### A table of ionisation energy and minimum direct gap for films with (110) faces

Calculations with PBE+D4 in VASP supply the ionisation energy and minimum direct gap of 7 films with (110) faces, which the following table sets side by side. Before these calculations, PBEsol relaxes the crystal structures.

```json
[
  {"crystal": "MgZnO2(110)", "crystal structure": "P4/mmm", "film": "6.4 Å", "ionisation energy (eV)": 4.43, "minimum direct gap (eV)": 2.7},
  {"crystal": "ZnSe(110)", "crystal structure": "zinc blende", "film": "8.0 Å", "ionisation energy (eV)": 5.66, "minimum direct gap (eV)": 2.0},
  {"crystal": "Rb2IBr(110)", "crystal structure": "P4/mmm", "film": "10.6 Å", "ionisation energy (eV)": 5.67, "minimum direct gap (eV)": 4.1},
  {"crystal": "RbBr(110)", "crystal structure": "CsCl type", "film": "14.4 Å", "ionisation energy (eV)": 5.02, "minimum direct gap (eV)": 3.6},
  {"crystal": "CaSO4(110)", "crystal structure": "F-43m", "film": "6.0 Å", "ionisation energy (eV)": 7.44, "minimum direct gap (eV)": 5.1},
  {"crystal": "Si2N2O(110)", "crystal structure": "Cmc2_1", "film": "9.4 Å", "ionisation energy (eV)": 6.68, "minimum direct gap (eV)": 3.8},
  {"crystal": "RbI(110)", "crystal structure": "CsCl type", "film": "15.4 Å", "ionisation energy (eV)": 4.93, "minimum direct gap (eV)": 3.2}
]
```

- Crystals with a larger minimum direct gap mostly have a higher ionisation energy as well.
- With a minimum direct gap of 3.2 eV, RbI(110) outranks ZnSe(110) at 2.0 eV. Its ionisation energy, however, comes out lower: 4.93 eV for RbI(110) against 5.66 eV for ZnSe(110).
- The largest minimum direct gap belongs to CaSO4(110) (5.1 eV) and the smallest to ZnSe(110) (2.0 eV).